The following table gives the calculated effective hole mass and effective electron mass of 14 crystals that contain oxygen. The calculations were carried out with LDA in CP2K 2026.2. All calculations were performed on structures that had been relaxed with PBE beforehand.

```
crystal      structure  hole mass (mₑ)  electron mass (mₑ)
Sc4ZrTi2O12        R-3             1.2                2.37
TiO2              Pbca             1.5                1.70
LaTlCdMoO6       F-43m             1.2                1.13
ZrTi2Pb3O9        P4mm             0.6                0.91
La2O3             Ia-3             1.7                0.56
Ga6BiPO14          R3m             3.9                0.52
ScInO3             R-3             1.8                0.43
Al2O3             Ia-3             2.9                0.38
ScAlGa6O12          P1             4.6                0.28
ScGa2InO6        P-3m1             2.1                0.28
Mg3CdO4           P2/m             1.1                0.25
MgZn2O3             Cm             0.7                0.21
SiGe3Sn4O16       Imm2             1.5                0.18
MgZn4O5          I-4m2             0.5                0.17
```

Of all entries, the effective hole mass of ScAlGa6O12 is the largest, with 4.6 mₑ. The effective hole mass of MgZn4O5 is the smallest, with 0.5 mₑ. The values of the effective electron mass are scattered without apparent order when they are set against the effective hole mass.